I ran vdW-DF-cx calculations in SIESTA for 6 crystals of space group R-3m that contain palladium, and the table collects their mean nearest-neighbour distance, density of states near the Fermi level and Fermi velocity.

<table>
<tr><th>crystal</th><th>mean nearest-neighbour distance (Å)</th><th>DOS within 0.2 eV of the Fermi level (states/eV per atom)</th><th>mean Fermi velocity (×10⁵ m/s)</th></tr>
<tr><td>CoPdO2</td><td>1.920</td><td>0.20</td><td>4.35</td></tr>
<tr><td>PdRhO2</td><td>2.005</td><td>0.18</td><td>4.84</td></tr>
<tr><td>PdIrO2</td><td>2.019</td><td>0.31</td><td>3.01</td></tr>
<tr><td>PdRuO2</td><td>2.028</td><td>0.74</td><td>3.28</td></tr>
<tr><td>ZnPd</td><td>2.610</td><td>0.37</td><td>8.11</td></tr>
<tr><td>AuPd</td><td>2.822</td><td>0.61</td><td>5.32</td></tr>
</table>

As a rule, the higher the density of states near the Fermi level, the larger the mean nearest-neighbour distance, although the trend is not strict. One case against the trend: for CoPdO2 the density of states near the Fermi level is 0.20 states/eV per atom and the mean nearest-neighbour distance is 1.920 Å, for PdRhO2 the density of states near the Fermi level is 0.18 states/eV per atom and the mean nearest-neighbour distance is 2.005 Å. The higher density of states near the Fermi level here comes with the smaller mean nearest-neighbour distance. Mean nearest-neighbour distance ranges from 1.920 Å for CoPdO2 up to 2.822 Å for AuPd.